Using FLEUR with PBE, we calculated the density of states near the Fermi level and maximum atomic spin moment of 8 crystals that contain silver. The results are tabulated here. Prior to these calculations, the geometries were relaxed using PBEsol. Unlike the other columns, the mean atomic mass comes from the formula alone.

```json
[
  {"crystal": "Co2AgIr", "structure": "Pmm2", "DOS within 0.2 eV of the Fermi level (states/eV per atom)": 1.03, "mean atomic mass (u)": 104.49, "max. spin moment of an atom (μB)": 1.85},
  {"crystal": "CoCuAg2", "structure": "Pmm2", "DOS within 0.2 eV of the Fermi level (states/eV per atom)": 0.93, "mean atomic mass (u)": 84.55, "max. spin moment of an atom (μB)": 1.68},
  {"crystal": "NiAgO2", "structure": "P6_3/mmc", "DOS within 0.2 eV of the Fermi level (states/eV per atom)": 0.54, "mean atomic mass (u)": 49.64, "max. spin moment of an atom (μB)": 0.70},
  {"crystal": "ErYAg6", "structure": "R-3m", "DOS within 0.2 eV of the Fermi level (states/eV per atom)": 2.44, "mean atomic mass (u)": 112.92, "max. spin moment of an atom (μB)": 2.44},
  {"crystal": "Ag3Ir", "structure": "Pmm2", "DOS within 0.2 eV of the Fermi level (states/eV per atom)": 0.74, "mean atomic mass (u)": 128.96, "max. spin moment of an atom (μB)": 0.00},
  {"crystal": "Ni2AgIr3", "structure": "P3m1", "DOS within 0.2 eV of the Fermi level (states/eV per atom)": 1.25, "mean atomic mass (u)": 133.65, "max. spin moment of an atom (μB)": 0.75},
  {"crystal": "LuCo3Ag2", "structure": "P6/mmm", "DOS within 0.2 eV of the Fermi level (states/eV per atom)": 0.83, "mean atomic mass (u)": 94.58, "max. spin moment of an atom (μB)": 1.54},
  {"crystal": "CoAg", "structure": "CsCl type", "DOS within 0.2 eV of the Fermi level (states/eV per atom)": 1.10, "mean atomic mass (u)": 83.40, "max. spin moment of an atom (μB)": 1.70}
]
```

The data show a tendency for maximum atomic spin moment to be larger where density of states near the Fermi level is higher. This does not hold for Ni2AgIr3 and Co2AgIr: Ni2AgIr3 has the higher density of states near the Fermi level (1.25 states/eV per atom against 1.03 states/eV per atom), but its maximum atomic spin moment is smaller (0.75 μB against 1.85 μB). We find the smallest maximum atomic spin moment for Ag3Ir, 0.00 μB, and the largest for ErYAg6, 2.44 μB.